# On the outward shift of the neighbours and maximum shift of a host atom of point defects in crystals that contain silicon

For 10 point defects in crystals that contain silicon, the table gives the outward shift of the neighbours and maximum shift of a host atom as calculated with Tersoff in LAMMPS 22 Jul 2025.

| crystal | crystal structure | defect | mean outward shift of neighbours (Å) | max. shift of a host atom (Å) |
|---|---|---|---|---|
| Si7Ge | Pm | Si vacancy (site 4 of 7), cell of 31 atoms | −0.458 | 1.1 |
| Si13Ge | R3m | Si vacancy (site 9 of 13), cell of 41 atoms | −0.074 | 0.6 |
| Si3Ge5 | P3m1 | Ge-on-Si antisite (site 1 of 3), cell of 32 atoms | 0.030 | 0.0 |
| Si7C | P-4m2 | Si vacancy (site 1 of 4), cell of 31 atoms | 0.095 | 0.1 |
| SiGe7 | P-4m2 | Ge vacancy (site 1 of 4), cell of 31 atoms | 0.136 | 0.2 |
| SiGe3 | C2/m | Ge vacancy (next to 2 Ge and 2 Si), cell of 31 atoms | 0.156 | 0.2 |
| SiGe | Cm | Si vacancy (next to 2 Ge and 2 Si), cell of 35 atoms | 0.180 | 0.2 |
| Si3Ge | R3m | Si vacancy (next to 3 Ge and 1 Si), +1% biaxial strain in the (0001) plane, cell of 51 atoms | 0.183 | 0.3 |
| Si2Ge | Cm | Si vacancy (site 2 of 8), cell of 35 atoms | 0.186 | 0.2 |
| SiC | Imm2 | Si vacancy, +2.25% biaxial strain in the (110) plane, cell of 31 atoms | 0.285 | 0.3 |

The table shows no clear relation between maximum shift of a host atom and outward shift of the neighbours. Of the crystals in the table, the Si vacancy in SiC has the largest outward shift of the neighbours, 0.285 Å, and the Si vacancy in Si7Ge the smallest outward shift of the neighbours, −0.458 Å.